## Project table of point defects in crystals that contain phosphorus with distance to the site's neighbours and change in volume per atom

What follows are 14 point defects in crystals that contain phosphorus with their distance to the site's neighbours and change in volume per atom. Every value comes from our own GFN1-xTB calculations in tblite 0.8.0.

```
crystal       crystal structure                                                                defect  mean distance to neighbours (Å)  change in volume (%)
Al4AsP3                    Amm2                                                              6.25% Pb                             2.76                  2.79
Al5GaP6                      Cm                                            Se-doped, cell of 36 atoms                             2.53                  2.13
AlGa4InAs2P4                 Cm                                            Se-doped, cell of 36 atoms                             2.54                  1.68
Al7GaP8                      Pm                                             S-doped, cell of 32 atoms                             2.47                  1.66
Ga5In2As2P5                 R3m                                                                25% Se                             2.55                  1.65
GaInP2                     P3m1                                            Pb-doped, cell of 36 atoms                             2.64                  1.16
Al3As2P                   I-4m2                                            Ga-doped, cell of 30 atoms                             2.49                  0.54
Ga4As3P                     R3m  Si-doped, −0.5% biaxial strain in the (0001) plane, cell of 32 atoms                             2.35                  0.52
In2AsP                     P3m1                                                              16.7% Si                             2.68                  0.47
AlInAsP                     R3m                                            Zn-doped, cell of 28 atoms                             2.51                 -0.18
AlIn4P5                     R3m                                                              8.33% Zn                             2.51                 -0.33
In5As3P2                   Imm2                                            Hg-doped, cell of 30 atoms                             2.62                 -0.41
In6SbP5                      Pm                                            Hg-doped, cell of 24 atoms                             2.59                 -0.65
InP                    wurtzite                                            Ru-doped, cell of 48 atoms                             2.32                 -1.06
```

No crystal in the table has a change in volume per atom above that of Al4AsP3 with 6.25% Pb (2.79 %) or below that of Ru-doped InP (-1.06 %). We see no clear connection between the distance to the site's neighbours and the change in volume per atom in these crystals. If we take only the 6 crystals that contain gallium, the change in volume per atom averages 1.47 %. Over the remaining crystals it averages 0.15 %.